This table holds the longitudinal speed of sound and transverse speed of sound of 11 crystals of space group C2/m that contain oxygen. The numbers come from MACE-MPA-0 calculations run in MACE.

```
crystal     longitudinal speed of sound (km/s)  transverse speed of sound (km/s)
LaTaPb2O6                                4.198                              2.05
In2Ag3BiO6                               4.212                              1.92
Ba2PbBiO6                                4.258                              2.03
HfCdCu2O4                                4.513                              2.02
CdCu2SnO4                                4.740                              2.25
KHf2BiO6                                 4.780                              2.37
MgTa2O6                                  4.994                              2.68
Sc2Sn2O7                                 5.910                              2.84
La2AlFeO6                                6.303                              3.28
LiGaSiO4                                 7.280                              4.10
Al4SiO8                                  9.794                              5.58
```

Compare the transverse speed of sound and longitudinal speed of sound columns. Mostly, where the transverse speed of sound is higher, the longitudinal speed of sound is higher too. The trend is not strict. For LaTaPb2O6 the transverse speed of sound is 2.05 km/s, for HfCdCu2O4 it is 2.02 km/s. So LaTaPb2O6 has the higher transverse speed of sound. But the longitudinal speed of sound of LaTaPb2O6 (4.198 km/s) is lower than that of HfCdCu2O4 (4.513 km/s).